In the table that follows, each of 14 crystals of space group Pmm2 is listed with its band gap and volume per atom, as calculated in the unnamed code with r2SCAN.

| crystal | band gap (eV) | volume per atom (Å³) |
|---|---|---|
| BaNb | 0.0 | 27.29 |
| Ga4SbP3 | 0.8 | 22.16 |
| Si3Ge | 0.4 | 20.73 |
| TiAl3 | 0.0 | 15.95 |
| GaB3As4 | 0.7 | 15.70 |
| BaZrO3 | 3.7 | 14.87 |
| Ga3InN4 | 1.3 | 12.33 |
| GeSn3O8 | 1.5 | 11.32 |
| HfTi3O8 | 3.3 | 11.07 |
| Ti3SiO8 | 3.3 | 10.78 |
| GaAl3N4 | 3.8 | 10.66 |
| TiSi3O8 | 3.8 | 10.35 |
| HfSi3O8 | 4.7 | 9.72 |
| ZrSi3O8 | 4.4 | 9.66 |

If we order the crystals by band gap, the volume per atom mostly decreases along the list, so a larger band gap tends to come with a smaller volume per atom. A case that runs against it is Ga4SbP3, whose band gap of 0.8 eV exceeds the 0.0 eV of TiAl3, while its volume per atom of 22.16 Å³ is larger than the value for TiAl3, 15.95 Å³. Once more the tendency fails for BaZrO3 and GeSn3O8. Of the two, BaZrO3 shows the larger band gap, 3.7 eV against 1.5 eV, but BaZrO3's volume per atom of 14.87 Å³ is larger than the value of 11.32 Å³ obtained for GeSn3O8. No steady trend in the volume per atom appears in the series TiSi3O8 10.35 Å³, ZrSi3O8 9.66 Å³, HfSi3O8 9.72 Å³, even though only one element descends its group of the periodic table.